# A table of crystals that contain indium with minimum direct gap and entropy at 298 K

So we have 10 crystals that contain indium. For each, the table shows the minimum direct gap and entropy at 298 K, calculated with r2SCAN. The code was VASP.

| crystal | structure | minimum direct gap (eV) | entropy at 298 K (J/(K·mol of atoms)) |
|---|---|---|---|
| GaInCu2Se4 | I-4 | 0.3 | 38.0 |
| In3AsP2 | Imm2 | 0.7 | 33.9 |
| InP | zinc blende | 1.0 | 31.7 |
| InP | wurtzite | 1.1 | 31.8 |
| InP | P4_2/mnm | 1.2 | 32.3 |
| Ga3InN4 | Cm | 1.4 | 17.9 |
| InS | Pnnm | 2.2 | 34.7 |
| Sc2InN3 | P-3m1 | 2.5 | 18.2 |
| AlInO3 | R3c | 3.1 | 15.4 |
| VInO4 | Cmcm | 3.5 | 19.0 |

Now compare the minimum direct gap with the entropy at 298 K. A larger minimum direct gap mostly comes with a lower entropy at 298 K. But look at InS and InP (zinc blende). InS has the larger minimum direct gap, 2.2 eV against 1.0 eV. Yet its entropy at 298 K is higher: 34.7 J/(K·mol of atoms) against 31.7 J/(K·mol of atoms). Put VInO4 and Ga3InN4 side by side as well. Minimum direct gap: 3.5 eV for VInO4, 1.4 eV for Ga3InN4. So VInO4 is the one with the larger minimum direct gap. Entropy at 298 K: 19.0 J/(K·mol of atoms) for VInO4, 17.9 J/(K·mol of atoms) for Ga3InN4. Here the entropy at 298 K of VInO4 is the higher one. For the entropy at 298 K, the two ends are GaInCu2Se4 at 38.0 J/(K·mol of atoms) and AlInO3 at 15.4 J/(K·mol of atoms). There are 4 crystals here that contain phosphorus. On average their entropy at 298 K is 32.4 J/(K·mol of atoms), against 23.9 J/(K·mol of atoms) for the remaining ones.